Sheets that contain silicon compared by ionisation energy, band gap and electron affinity

We calculated the ionisation energy, band gap and electron affinity for 10 sheets that contain silicon, using HSE06 in VASP 6.6.1, and collected the results in the table that follows. The crystal structures were relaxed beforehand with PBE, and these calculations start from those structures.

| crystal | ionisation energy (eV) | band gap (eV) | electron affinity (eV) |
|---|---|---|---|
| SiSn2S6 | 7.254 | 2.140 | 5.1 |
| SiSe2 | 6.641 | 3.696 | 2.9 |
| SiSeS | 6.912 | 4.040 | 2.9 |
| CrSiTeS2 | 5.948 | 1.683 | 4.3 |
| SiAs | 5.860 | 2.395 | 3.5 |
| SiS2 | 7.364 | 4.611 | 2.8 |
| SiC | 5.511 | 3.335 | 2.2 |
| GeSiC2 | 5.401 | 3.095 | 2.3 |
| Si2GeP3 | 6.226 | 2.516 | 3.7 |
| SiP | 6.277 | 2.650 | 3.6 |

Of all the crystals here, the electron affinity is largest for SiSn2S6 (5.1 eV) and smallest for SiC (2.2 eV). If you sort by electron affinity, the band gaps tend to drop as you go, so a larger electron affinity mostly goes with a smaller band gap. Compare SiSeS with GeSiC2. The electron affinity is larger for SiSeS (2.9 eV against 2.3 eV), but the band gap of SiSeS is larger (4.040 eV against 3.095 eV). Likewise, if you compare SiS2 with SiC, you find that the electron affinity of SiS2 is larger, at 2.8 eV versus 2.2 eV, but the band gap of SiS2 (4.611 eV) is larger than that of SiC (3.335 eV).